The table lists the maximum zone-centre phonon frequency without LO shift, density of states near the Fermi level, volume per atom and minimum optical phonon frequency of 7 crystals that contain chromium. All values were calculated with PBEsol in GPAW 26.7.0.

| crystal | max. phonon at Γ, no LO shift (cm⁻¹) | DOS within 0.2 eV of the Fermi level (states/eV per atom) | volume per atom (Å³) | min. optical phonon at Γ (cm⁻¹) |
|---|---|---|---|---|
| Cr2Tl (I4/mmm) | 335.0 | 0.927 | 14.59 | 129 |
| Cr3Ge2 (P-6m2) | 384.2 | 0.698 | 13.51 | 106 |
| V2CrFe (P4/mmm) | 361.6 | 0.653 | 11.67 | 158 |
| Cr3Si (Fm-3m) | 389.7 | 0.850 | 11.28 | 191 |
| ScCrH2 (Pmmm) | 1465.7 | 0.424 | 10.00 | 166 |
| Cr2C (CdI2 type) | 716.2 | 0.730 | 9.55 | 270 |
| TiCrC2 (R-3m) | 737.9 | 0.476 | 8.97 | 181 |

The density of states near the Fermi level is highest for Cr2Tl, with 0.927 states/eV per atom. It is lowest for ScCrH2, with 0.424 states/eV per atom. The table shows an inverse link. A higher density of states near the Fermi level mostly comes with a lower maximum zone-centre phonon frequency without LO shift. The tendency fails for Cr3Si and V2CrFe. Of the two, Cr3Si has the higher density of states near the Fermi level, with 0.850 states/eV per atom against 0.653 states/eV per atom. But the maximum zone-centre phonon frequency without LO shift of Cr3Si is higher: 389.7 cm⁻¹ against 361.6 cm⁻¹.